### Computed volume per atom, maximum zone-centre phonon frequency without LO shift and density of states near the Fermi level for crystals that contain platinum

I calculated the volume per atom, maximum zone-centre phonon frequency without LO shift and density of states near the Fermi level of 6 crystals that contain platinum with PBE in CP2K and list the results in the table below.

```
crystal     structure  volume per atom (Å³)  max. phonon at Γ, no LO shift (cm⁻¹)  DOS within 0.2 eV of the Fermi level (states/eV per atom)
Hf4ZnPt          C2/m                 19.71                                   172                                                      0.642
PtSn        NiAs type                 21.24                                   177                                                      0.396
MnPtP    half-Heusler                 16.85                                   218                                                      0.336
Al2CuPt         P-3m1                 16.54                                   262                                                      0.413
AlPt          WC type                 15.29                                   311                                                      0.268
Pt2SiGe        Pmc2_1                 16.19                                   377                                                      0.246
```

Across the table, the density of states near the Fermi level and the maximum zone-centre phonon frequency without LO shift broadly move in opposite directions. Compare Al2CuPt and PtSn. The density of states near the Fermi level of Al2CuPt is higher (0.413 states/eV per atom against 0.396 states/eV per atom), but its maximum zone-centre phonon frequency without LO shift is higher (262 cm⁻¹ against 177 cm⁻¹), contrary to the tendency.